The band gaps below are computed values. We got them with PBEsol+D3(BJ) in SIESTA 5.4.2, for 6 crystals that contain tin. The structures weren't relaxed with the same method. That was done beforehand with LDA. The mean atomic mass isn't a calculated result. It follows straight from the formula.

| crystal | mean atomic mass (u) | band gap (eV) |
|---|---|---|
| Si2SnO6 (C2) | 30 | 3.4 |
| Mg2GeSnO6 (R3) | 34 | 3.3 |
| MgSn2Br6 (P-31m) | 82 | 1.5 |
| MgSn2I3Br3 (P-31m) | 98 | 1.4 |
| MgSn2I3Br3 (P31m) | 98 | 1.5 |
| MgSn2I6 (P-31m) | 114 | 1.1 |

Now compare the band gap with the mean atomic mass. A larger band gap mostly comes with a lower mean atomic mass. There are 3 crystals here that contain iodine. On average their band gap is 1.3 eV, against 2.7 eV for the remaining ones. The band gap runs from 1.1 eV for MgSn2I6 up to 3.4 eV for Si2SnO6.